**Poisson's ratio, Grüneisen parameter and transverse speed of sound of crystals that contain tin**

Here we collect 10 crystals that contain tin. For each, the Poisson's ratio, Grüneisen parameter and transverse speed of sound were calculated with PET-OMAD-S, using UPET.

<table>
<tr><th>crystal</th><th>structure</th><th>Poisson's ratio</th><th>Grüneisen parameter at 300 K</th><th>transverse speed of sound (km/s)</th></tr>
<tr><td>Si3Sn5</td><td>P-43m</td><td>0.30</td><td>0.325</td><td>2.21</td></tr>
<tr><td>SnPb2SeS2</td><td>P-3m1</td><td>0.30</td><td>2.657</td><td>1.86</td></tr>
<tr><td>PtSn2</td><td>fluorite</td><td>0.43</td><td>1.952</td><td>1.16</td></tr>
<tr><td>LiMgRhSn</td><td>F-43m</td><td>0.30</td><td>1.695</td><td>2.54</td></tr>
<tr><td>ZrHfNi2Sn2</td><td>P-4m2</td><td>0.26</td><td>1.553</td><td>2.74</td></tr>
<tr><td>Cd3SnS4</td><td>P4/mmm</td><td>0.31</td><td>2.043</td><td>2.31</td></tr>
<tr><td>SiSnC2</td><td>P-4m2</td><td>0.25</td><td>0.738</td><td>4.26</td></tr>
<tr><td>Hf2Ni2GeSn</td><td>P-4m2</td><td>0.27</td><td>1.546</td><td>2.62</td></tr>
<tr><td>Ni3Sn</td><td>Cu3Au type</td><td>0.29</td><td>1.894</td><td>2.91</td></tr>
<tr><td>YCu2Sn</td><td>Heusler</td><td>0.34</td><td>2.082</td><td>2.05</td></tr>
</table>

The transverse speed of sound ranges from 1.16 km/s for PtSn2 up to 4.26 km/s for SiSnC2. Crystals with a higher transverse speed of sound mostly have a lower Poisson's ratio, although this is a tendency rather than a strict rule. An exception appears with Cd3SnS4 and SnPb2SeS2. The Poisson's ratio of Cd3SnS4 is higher (0.31, against 0.30 for SnPb2SeS2), even though Cd3SnS4 has the higher transverse speed of sound (2.31 km/s, against 1.86 km/s).